Films that contain vanadium, calculated mean nearest-neighbour distance, density of states near the Fermi level and work function

Below are 14 films that contain vanadium with their mean nearest-neighbour distance, density of states near the Fermi level and work function. Each value was computed in CP2K at the PBEsol level.

```
crystal        crystal structure                     film  mean nearest-neighbour distance (Å)  DOS within 0.2 eV of the Fermi level (states/eV per atom)  work function (eV)
TaV4(110)                      –    8 Å, V at the surface                                2.394                                                        1.4                4.32
TiTaV3(110)                    –   8 Å, Ti at the surface                                2.489                                                        1.4                3.81
TaNbV3(110)                    –   8 Å, Nb at the surface                                2.503                                                        1.3                4.12
TaVRu2(110)               P4/mmm                    8.3 Å                                2.561                                                        1.1                4.89
V3W2(110)                      –   11 Å, W at the surface                                2.562                                                        1.0                5.23
V3Mn2(110)                     –  11 Å, Mn at the surface                                2.341                                                        0.9                3.70
VP(10-10)              NiAs type                    8.0 Å                                2.327                                                        0.9                5.02
VSn2(010)                   Fddd                    9.5 Å                                2.644                                                        0.8                4.18
VRuO4(010)                  Cmmm                   13.1 Å                                1.856                                                        0.7                6.39
NbVCO(11-20)                 R3m                    7.6 Å                                1.995                                                        0.6                3.79
V2WB3(001)                     –    9 Å, W at the surface                                1.994                                                        0.5                4.50
VB(001)                        –    9 Å, V at the surface                                1.967                                                        0.4                4.10
TaV2B3(001)                    –   9 Å, Ta at the surface                                1.998                                                        0.4                3.95
Ta2VN3(11-20)                  –    9 Å, V at the surface                                2.100                                                        0.3                4.13
```

Top of the range in mean nearest-neighbour distance: VSn2(010), 2.644 Å. Bottom: VRuO4(010), 1.856 Å. In most cases, where the density of states near the Fermi level is higher, the mean nearest-neighbour distance is larger. The trend fails for TaV4(110) against VSn2(010). Density of states near the Fermi level: 1.4 states/eV per atom and 0.8 states/eV per atom. Mean nearest-neighbour distance: 2.394 Å and 2.644 Å. The mean nearest-neighbour distance of TaV4(110) is smaller despite the higher density of states near the Fermi level. The same break in the trend appears for VRuO4(010) and Ta2VN3(11-20). The density of states near the Fermi level of VRuO4(010) (0.7 states/eV per atom) is higher than that of Ta2VN3(11-20) (0.3 states/eV per atom). Even so, the mean nearest-neighbour distance of VRuO4(010) (1.856 Å) is smaller than that of Ta2VN3(11-20) (2.100 Å).